The table lists formation energy and lattice parameter a for 6 crystals of space group Fm-3m that contain vanadium, calculated with PBE in ABINIT.

| crystal | formation energy (eV/atom) | a (Å) |
|---|---|---|
| SrV2O6 | -2.402 | 7.5285 |
| CaV2O6 | -2.392 | 7.4605 |
| MgV2O6 | -2.084 | 7.4010 |
| V2CdO6 | -1.811 | 7.4611 |
| TaV3 | 0.045 | 6.1782 |
| Ta3V | 0.050 | 6.5014 |

The formation energy is mostly lower where the lattice parameter a is larger. V2CdO6 and CaV2O6 break the pattern. The lattice parameter a of V2CdO6 is larger (7.4611 Å against 7.4605 Å), but its formation energy is higher (-1.811 eV/atom against -2.392 eV/atom).